Crystals of space group P4/nmm: calculated density and mean nearest-neighbour distance

All values of density and mean nearest-neighbour distance in the table refer to 21 crystals of space group P4/nmm and were computed with GPAW 26.7.0 at the WC level.

```
crystal   density (g/cm³)  mean nearest-neighbour distance (Å)
WO3                  6.91                                 1.82
LiBe2Ge2             3.92                                 2.39
ZrSiS                5.04                                 2.59
PtRu                17.22                                 2.65
SrClF                4.08                                 2.67
TiSi                 4.24                                 2.69
PtRh                17.10                                 2.69
SrBrF                4.86                                 2.73
AgPt                15.88                                 2.78
SrIF                 4.97                                 2.79
SrMgSi               3.07                                 2.96
BaIF                 5.60                                 2.97
NaMgSb               3.45                                 2.98
BaMgSi               3.83                                 3.01
RbMnSb               4.77                                 3.01
NaSnSb               4.49                                 3.06
KZnBi                5.77                                 3.07
KMgSb                3.29                                 3.14
KMgBi                4.56                                 3.21
CsCdSb               5.75                                 3.21
Bi                  10.38                                 3.23
```

No systematic connection between the mean nearest-neighbour distance and the density is apparent in these data. With mean nearest-neighbour distances of 2.65 Å and 2.67 Å, PtRu and SrClF are nearly alike in this respect, whereas their densities, 17.22 g/cm³ and 4.08 g/cm³, are clearly not.